## Crystals of space group I4/mmm that contain copper: elastic constant C13, density and maximum zone-centre phonon frequency without LO shift

This table lists the elastic constant C13, density and maximum zone-centre phonon frequency without LO shift of 14 crystals of space group I4/mmm that contain copper, calculated with PET-OMat-S in UPET 0.3.1.

```
crystal     C13 (GPa)  density (g/cm³)  max. phonon at Γ, no LO shift (cm⁻¹)
InCuAu2            99             13.6                                148.62
Co3Cu2Pt2         156             13.0                                233.70
Ta2Cu3            158             12.7                                212.95
Cu2Pb              57             10.4                                175.63
InCuPd2           120             10.4                                193.46
CuAg3              87              9.8                                171.77
CuPdSn             87              9.3                                199.25
InNi2Cu           124              9.2                                241.42
CoCu8             129              9.0                                229.37
Al7CuRu8          155              8.2                                342.09
TaAl2Cu           113              8.0                                310.94
V3Cu2             115              7.2                                301.43
Al4Co2CuRu        137              6.5                                374.19
ZrCu2Si2          102              6.3                                509.18
```

Of the crystals listed, InCuAu2 has the highest density (13.6 g/cm³) and ZrCu2Si2 the lowest (6.3 g/cm³). A higher density goes, for most of the crystals, with a lower maximum zone-centre phonon frequency without LO shift.

The tendency does not hold for Co3Cu2Pt2 and CuAg3. Although the density of Co3Cu2Pt2 is higher (13.0 g/cm³ compared with 9.8 g/cm³), its maximum zone-centre phonon frequency without LO shift, 233.70 cm⁻¹, is higher than that of CuAg3, 171.77 cm⁻¹. The 3 crystals that contain aluminium have a mean density of 7.6 g/cm³, compared with 10.1 g/cm³ for the others.